The table below contains 7 crystals that contain niobium. For each of them it gives the density and elastic constant C12, which were calculated with SevenNet-l3i5 using SevenNet.

```
crystal,structure,density (g/cm³),C12 (GPa)
ZrNbC2,P4/nmm,7.01,195.5
BaCaNb2O6,P4/mmm,5.52,96.1
KNaTaNbO6,R3,5.47,107.2
LaNbO3,cubic perovskite,6.77,107.1
TiNbCo4,F-43m,8.33,163.7
HfNbCN,P4/mmm,10.66,249.8
Ti2Nb3WN6,P3m1,8.48,182.9
```

The highest elastic constant C12 in the table belongs to HfNbCN, at 249.8 GPa. The lowest belongs to BaCaNb2O6, at 96.1 GPa. The density and the elastic constant C12 tend to go together in this table: a higher density usually comes with a higher elastic constant C12. BaCaNb2O6 and KNaTaNbO6 go against this tendency. The density of BaCaNb2O6 (5.52 g/cm³) is higher than that of KNaTaNbO6 (5.47 g/cm³), yet its elastic constant C12 (96.1 GPa) is lower than the elastic constant C12 of KNaTaNbO6 (107.2 GPa). If the table is split into the 3 crystals that contain oxygen and the rest, the mean elastic constant C12 is 103.5 GPa for the first group and 198.0 GPa for the second.